For 7 crystals that contain potassium, the table lists formation energy, effective electron mass and volume per atom as calculated at the MS2 level in VASP. I did not calculate the mean atomic mass. It follows from the chemical formula.

| crystal | structure | formation energy (eV/atom) | electron mass (mₑ) | volume per atom (Å³) | mean atomic mass (u) |
|---|---|---|---|---|---|
| KTlBr2 | P-3m1 | -1.3524 | 0.4 | 36.7 | 101 |
| K4Ta3NbS12 | R3m | -1.0247 | 0.5 | 23.4 | 59 |
| KLiNb2O6 | R3 | -2.6645 | 1.0 | 12.7 | 33 |
| KLaTi2O6 | I-42m | -3.2214 | 1.1 | 11.9 | 37 |
| KLaZrTiO6 | I-4 | -3.2906 | 1.6 | 12.8 | 41 |
| KNaNiF6 | F-43m | -2.2363 | 2.2 | 13.4 | 26 |
| KLaZr2O6 | I-42m | -3.3783 | 2.4 | 13.8 | 46 |

I find the largest value of formation energy for K4Ta3NbS12, -1.0247 eV/atom, and the smallest for KLaZr2O6, -3.3783 eV/atom. On the whole, the formation energy falls as the effective electron mass rises, though not for every pair. KNaNiF6 goes against this. Its effective electron mass is larger than that of KLaTi2O6 (2.2 mₑ against 1.1 mₑ), yet its formation energy is higher (-2.2363 eV/atom against -3.2214 eV/atom). Averaged over the 4 crystals that contain oxygen, the formation energy is -3.1387 eV/atom. For the rest it is -1.5378 eV/atom.